Using Quantum ESPRESSO 7.5 with PBE, we calculated the Young's modulus, bulk modulus and band gap of 7 crystals of space group Cmmm that contain aluminium, and the results are collected in the table.

```
crystal	Young's modulus (GPa)	bulk modulus (GPa)	band gap (eV)
Al3Cu	103	96	0.0
TaNbAl6	248	130	0.0
YSc2AlN4	303	191	0.2
Sc2AlInN4	327	193	1.0
Sc4AlInN6	333	193	0.5
YAl3N4	340	211	1.8
Al3InN4	380	222	2.9
```

Across the table, bulk modulus mostly increases along with band gap, so a larger band gap tends to mean a higher bulk modulus.